The table lists formation energy and density of states near the Fermi level for 12 crystals of space group Imm2 that contain oxygen. All values were calculated with r2SCAN in VASP.

| crystal | formation energy (eV/atom) | DOS within 0.2 eV of the Fermi level (states/eV per atom) |
|---|---|---|
| Sr2RuS2O2 | −1.75 | 0.4 |
| Zn3Cu2O5 | −1.19 | 0.3 |
| HfTaSiO6 | −2.72 | 0.1 |
| HfTaSnO6 | −2.75 | 0.1 |
| HfTiTaO6 | −3.25 | 0.5 |
| SrCaRu2O6 | −2.08 | 0.3 |
| BaSrRu2O6 | −2.06 | 0.2 |
| SrCaNb2O6 | −3.11 | 0.3 |
| Mg2Cu3O5 | −1.46 | 0.8 |
| HfTaGeO6 | −2.64 | 0.1 |
| SrCaTa2O6 | −3.11 | 0.3 |
| KLaRu2O6 | −1.96 | 0.3 |

The formation energy ranges from −3.25 eV/atom for HfTiTaO6 to −1.19 eV/atom for Zn3Cu2O5. Here the density of states near the Fermi level varies without a clear connection to the formation energy.

Averaged over the 5 crystals that contain tantalum, the formation energy comes to −2.89 eV/atom. Over the others it comes to −1.94 eV/atom. No steady trend in formation energy appears down the group: HfTaSiO6 −2.72 eV/atom, HfTaGeO6 −2.64 eV/atom, HfTaSnO6 −2.75 eV/atom.